Calculated values of the defect formation energy and maximum gap near the Fermi level are reported for 9 point defects in crystals that contain arsenic. CP2K was used throughout, with PBE as the method.

```json
[
  {"crystal": "CdHgAsI", "crystal structure": "R3m", "defect": "I vacancy, cell of 27 atoms", "defect formation energy (eV)": 2.05, "max. gap near the Fermi level (eV)": 0.270},
  {"crystal": "Al2Ga5As5P2", "crystal structure": "R3m", "defect": "As vacancy (site 4 of 5), cell of 41 atoms", "defect formation energy (eV)": 2.92, "max. gap near the Fermi level (eV)": 0.368},
  {"crystal": "RuOsAs4", "crystal structure": "P2/m", "defect": "As vacancy (next to 1 As, 2 Os and 1 Ru), cell of 23 atoms", "defect formation energy (eV)": 3.31, "max. gap near the Fermi level (eV)": 0.346},
  {"crystal": "Ca4LiGaAs4", "crystal structure": "Cm", "defect": "Ca vacancy (6-fold site), cell of 29 atoms", "defect formation energy (eV)": 4.29, "max. gap near the Fermi level (eV)": 0.203},
  {"crystal": "TaAsO5", "crystal structure": "P4/nmm", "defect": "Ta interstitial, cell of 29 atoms", "defect formation energy (eV)": -1.92, "max. gap near the Fermi level (eV)": 2.148},
  {"crystal": "Al5GaAs6", "crystal structure": "Pmm2", "defect": "As-on-Al antisite (site 1 of 3), cell of 24 atoms", "defect formation energy (eV)": 2.20, "max. gap near the Fermi level (eV)": 0.254},
  {"crystal": "Al2In3As2P3", "crystal structure": "R3m", "defect": "O interstitial, cell of 31 atoms", "defect formation energy (eV)": -1.77, "max. gap near the Fermi level (eV)": 0.569},
  {"crystal": "GaAs", "crystal structure": "zinc blende", "defect": "As vacancy, cell of 31 atoms", "defect formation energy (eV)": 3.19, "max. gap near the Fermi level (eV)": 0.416},
  {"crystal": "YZnAsO", "crystal structure": "P4/nmm", "defect": "Y-on-Zn antisite, cell of 32 atoms", "defect formation energy (eV)": -0.11, "max. gap near the Fermi level (eV)": 1.018}
]
```

The maximum gap near the Fermi level ranges from 0.203 eV for the Ca vacancy in Ca4LiGaAs4 to 2.148 eV for the Ta interstitial in TaAsO5. Crystals with a larger maximum gap near the Fermi level tend to have a lower defect formation energy. A deviation is observed for the As vacancy in GaAs compared with the I vacancy in CdHgAsI. Its maximum gap near the Fermi level is larger (0.416 eV against 0.270 eV), but its defect formation energy (3.19 eV) is higher than that of the I vacancy in CdHgAsI (2.05 eV). All defects are neutral, and their energies refer to atoms exchanged with the pure elements.